I ran LDA calculations in CP2K for 8 films that contain nitrogen and collected their work function and density of states near the Fermi level in the table below. All structures used here had already been relaxed with r2SCAN.

| crystal | crystal structure | film | work function (eV) | DOS within 0.2 eV of the Fermi level (states/eV per atom) |
|---|---|---|---|---|
| Ca2N(11-20) | R-3m | 3.6 Å | 1.839 | 0.30 |
| ScTi2N3(010) | Immm | 6.4 Å | 3.130 | 0.38 |
| ZrTi2CN2(110) | I4mm | 8.7 Å | 3.329 | 0.27 |
| ZrTiN2(11-20) | P-6m2 | 4.6 Å | 3.650 | 0.73 |
| Ti2VMoN2(100) | Imm2 | 8.0 Å | 3.783 | 0.86 |
| Cr2N(10-10) | P-31m | 12.3 Å | 4.217 | 0.96 |
| MoN(11-20) | WC type | 7.1 Å | 4.847 | 0.68 |
| ScCu2IN2(11-20) | P-6m2 | 4.8 Å | 4.950 | 0.82 |

In general, a higher density of states near the Fermi level goes with a larger work function in this set, with some exceptions. Not every crystal fits. Compared with MoN(11-20), Ti2VMoN2(100) has a higher density of states near the Fermi level (0.86 states/eV per atom versus 0.68 states/eV per atom) but a smaller work function (3.783 eV versus 4.847 eV). I find the highest density of states near the Fermi level for Cr2N(10-10), 0.96 states/eV per atom, and the lowest density of states near the Fermi level for ZrTi2CN2(110), 0.27 states/eV per atom.